In the table below are the effective electron mass, volume per atom and band gap of 16 crystals of space group Pm that contain sulfur. These values were not taken from elsewhere but calculated by us with r2SCAN in VASP. Unlike the other columns, the mean atomic mass was not calculated but taken from the formula of each crystal.

\begin{tabular}{lrrrr}
\hline
crystal & electron mass (mₑ) & mean atomic mass (u) & volume per atom (Å³) & band gap (eV) \\
\hline
Zn3Cd3Te4SeS & 0.1 & 96.23 & 29.01 & 0.712 \\
NaLiH2S2 & 0.5 & 16.01 & 16.86 & 3.855 \\
MgZn3S4 & 0.2 & 43.59 & 20.30 & 2.961 \\
La3Lu4ScS12 & 2.7 & 77.31 & 23.63 & 2.304 \\
Zn3Cd3Te4S2 & 0.1 & 92.32 & 28.43 & 0.640 \\
MgCd3S4 & 0.2 & 61.22 & 24.72 & 2.077 \\
RbAuH2S2 & 0.3 & 58.10 & 21.99 & 1.488 \\
MgZn2HgS4 & 0.2 & 60.49 & 21.81 & 1.655 \\
LiAuH2S2 & 0.3 & 45.01 & 16.39 & 1.067 \\
Mg3Zn2CdS6 & 0.2 & 42.37 & 22.00 & 2.735 \\
KAuH2S2 & 0.3 & 50.37 & 19.89 & 1.485 \\
ZnCdSeS & 0.1 & 72.21 & 23.97 & 1.403 \\
MgZn3SeS3 & 0.2 & 49.45 & 21.05 & 2.595 \\
Mg3Cd3Te4S2 & 0.2 & 82.06 & 30.71 & 1.281 \\
KNaH2S2 & 0.4 & 21.37 & 20.36 & 3.675 \\
Zr3Si4SnS2O14 & 0.8 & 33.03 & 12.52 & 2.340 \\
\hline
\end{tabular}

The largest volume per atom in the table belongs to Mg3Cd3Te4S2 (30.71 Å³), and the smallest to Zr3Si4SnS2O14 (12.52 Å³). Looking across the table, the volume per atom and the mean atomic mass mostly move together, so that a larger volume per atom usually comes with a higher mean atomic mass. The comparison between Mg3Zn2CdS6 and KAuH2S2 runs the other way. Although the volume per atom of Mg3Zn2CdS6 is larger, at 22.00 Å³ against 19.89 Å³, its mean atomic mass is lower, at 42.37 u against 50.37 u. The mean volume per atom of the 3 crystals that contain tellurium is 29.38 Å³. The crystals that remain have a mean volume per atom of 20.42 Å³.